The table holds calculated band gaps. It covers 8 crystals that contain phosphorus. The method is PBE0, and the program is the unnamed code. The mean atomic mass follows directly from the formula of each crystal.

| crystal | mean atomic mass (u) | band gap (eV) |
|---|---|---|
| Al2SbP (P-4m2) | 52 | 1.92 |
| GaAlP2 (P-4m2) | 40 | 2.96 |
| BP (P6_3/mmc) | 21 | 1.92 |
| GaIn3P4 (P-4m2) | 67 | 2.17 |
| ZnSnP2 (P-4m2) | 62 | 1.97 |
| Al2GaP3 (P3m1) | 36 | 2.91 |
| Al2SbP (Pmc2_1) | 52 | 2.15 |
| Mg3PN (Pm-3m) | 24 | 3.19 |

For the 3 crystals that contain gallium, the band gap averages 2.68 eV. For all others it averages 2.23 eV. No clear trend links band gap and mean atomic mass in these data.